## Computed minimum direct gap and effective hole mass for a set of crystals of space group Cm that contain nitrogen

For 15 crystals of space group Cm that contain nitrogen, the minimum direct gap and effective hole mass were calculated with PBEsol using SIESTA 5.4.2, and the results are collected in the table below. Note on the mean atomic mass: it follows from the composition and is not an output of the calculations.

```json
[
  {"crystal": "Al7GaN8", "minimum direct gap (eV)": 3.91, "mean atomic mass (u)": 23.2, "hole mass (mₑ)": 0.620},
  {"crystal": "ScAl2N3", "minimum direct gap (eV)": 3.05, "mean atomic mass (u)": 23.5, "hole mass (mₑ)": 0.649},
  {"crystal": "Sc2AlN3", "minimum direct gap (eV)": 2.16, "mean atomic mass (u)": 26.5, "hole mass (mₑ)": 0.417},
  {"crystal": "Sc2Al3GaN6", "minimum direct gap (eV)": 1.60, "mean atomic mass (u)": 27.1, "hole mass (mₑ)": 0.544},
  {"crystal": "Al2GaN3", "minimum direct gap (eV)": 3.34, "mean atomic mass (u)": 27.6, "hole mass (mₑ)": 0.559},
  {"crystal": "Sc3AlInN5", "minimum direct gap (eV)": 1.67, "mean atomic mass (u)": 34.7, "hole mass (mₑ)": 0.486},
  {"crystal": "AlGa2N3", "minimum direct gap (eV)": 2.65, "mean atomic mass (u)": 34.7, "hole mass (mₑ)": 0.506},
  {"crystal": "Al2InN3", "minimum direct gap (eV)": 1.76, "mean atomic mass (u)": 35.1, "hole mass (mₑ)": 0.548},
  {"crystal": "ScAlInN3", "minimum direct gap (eV)": 1.73, "mean atomic mass (u)": 38.1, "hole mass (mₑ)": 0.684},
  {"crystal": "Ga2InBN4", "minimum direct gap (eV)": 1.10, "mean atomic mass (u)": 40.1, "hole mass (mₑ)": 0.418},
  {"crystal": "YSc3InN5", "minimum direct gap (eV)": 1.28, "mean atomic mass (u)": 40.9, "hole mass (mₑ)": 0.518},
  {"crystal": "SiGe3Sn2N8", "minimum direct gap (eV)": 0.84, "mean atomic mass (u)": 42.5, "hole mass (mₑ)": 0.836},
  {"crystal": "Al3In2P4N", "minimum direct gap (eV)": 0.73, "mean atomic mass (u)": 44.8, "hole mass (mₑ)": 0.424},
  {"crystal": "AlGaIn2N4", "minimum direct gap (eV)": 0.93, "mean atomic mass (u)": 47.8, "hole mass (mₑ)": 0.292},
  {"crystal": "AlIn2N3", "minimum direct gap (eV)": 0.67, "mean atomic mass (u)": 49.8, "hole mass (mₑ)": 0.296}
]
```

Al7GaN8 tops the table for minimum direct gap with 3.91 eV, while AlIn2N3 comes last with 0.67 eV. There is a broad tendency for a larger minimum direct gap to go with a lower mean atomic mass. For Al2InN3 and Sc2Al3GaN6 the pattern is reversed: Al2InN3 has the larger minimum direct gap (1.76 eV vs 1.60 eV) but the higher mean atomic mass (35.1 u vs 27.1 u). For the 8 entries that contain indium, the mean minimum direct gap comes to 1.23 eV. For all other entries it is 2.51 eV.